### Crystals that contain cadmium: minimum direct gaps

The table lists the minimum direct gaps of 10 crystals that contain cadmium, calculated with AM05 in Elk. Prior to these calculations, the structures were relaxed with PBEsol. Unlike the other columns, the mean atomic mass follows directly from the formula.

```
crystal                    mean atomic mass (u)  minimum direct gap (eV)
KCdF3 (cubic perovskite)                     42                    4.794
RbCdF3 (cubic perovskite)                    51                    4.702
CsCdF3 (cubic perovskite)                    60                    4.454
BeCd3SeS3 (R3m)                              65                    1.576
ZnCdSeS (P3m1)                               72                    1.226
ZnCd3SeS3 (R3m)                              72                    1.117
CdS (zinc blende)                            72                    1.125
CdPbS2 (Pmmn)                                96                    1.458
ZnCdTe2 (P-4m2)                             108                    0.931
CdTe (zinc blende)                          120                    0.718
```

KCdF3 shows the largest minimum direct gap, 4.794 eV, while CdTe shows the smallest minimum direct gap, 0.718 eV. The minimum direct gap is mostly smaller where the mean atomic mass is higher, though not in every case.

CdPbS2 and ZnCd3SeS3 run against this tendency: CdPbS2 has the higher mean atomic mass (96 u against 72 u), yet its minimum direct gap is larger (1.458 eV against 1.117 eV). Crystals that contain fluorine, 3 in number, average a minimum direct gap of 4.650 eV. The rest average 1.164 eV.